Volume per atom and formation energy of crystals that contain palladium, calculated values

The following table gives the volume per atom and formation energy for 14 crystals that contain palladium. These values come from r2SCAN+rVV10 calculations carried out in VASP 6.6.1. No calculation enters the mean atomic mass, which is fixed by the chemical formula.

| crystal | volume per atom (Å³) | mean atomic mass (u) | formation energy (eV/atom) |
|---|---|---|---|
| PdP6H12O4 (C2/m) | 12.868 | 16.0 | -0.486 |
| NiPdRuSi6 (P3m1) | 14.525 | 48.3 | -0.281 |
| PdS2 (Pbca) | 19.063 | 56.8 | -0.420 |
| Y3Al3Ni2Pd (P-6) | 18.487 | 63.5 | -0.720 |
| FePd (CsCl type) | 13.912 | 81.1 | -0.011 |
| LiPd2Sn (Heusler) | 15.406 | 84.6 | -0.662 |
| PdPtS2 (I4_122) | 18.554 | 91.4 | -0.538 |
| TiPd7 (Fm-3m) | 14.762 | 99.1 | -0.328 |
| Na2PdI6 (I4/mmm) | 35.945 | 101.5 | -0.879 |
| PdPt3S4 (Fmmm) | 18.533 | 102.5 | -0.554 |
| Ag3Pd (Cu3Au type) | 16.390 | 107.5 | -0.069 |
| HfPd4Te5Se5 (P3m1) | 23.478 | 109.1 | -0.440 |
| PdMoTe4 (P2/m) | 25.740 | 118.8 | -0.138 |
| PdTe2 (CdI2 type) | 24.577 | 120.5 | -0.352 |

The mean atomic mass mostly increases together with the volume per atom. PdS2 departs from this trend. Its volume per atom is larger than that of TiPd7 (19.063 Å³ against 14.762 Å³), yet its mean atomic mass is lower (56.8 u against 99.1 u). A second exception is found for PdPtS2 and Ag3Pd. PdPtS2 has the larger volume per atom of the two (18.554 Å³ against 16.390 Å³), yet its mean atomic mass is lower than that of Ag3Pd (91.4 u against 107.5 u). Separating the 3 crystals that contain tellurium from the rest gives a mean volume per atom of 24.598 Å³ for this group and 18.040 Å³ for the remainder.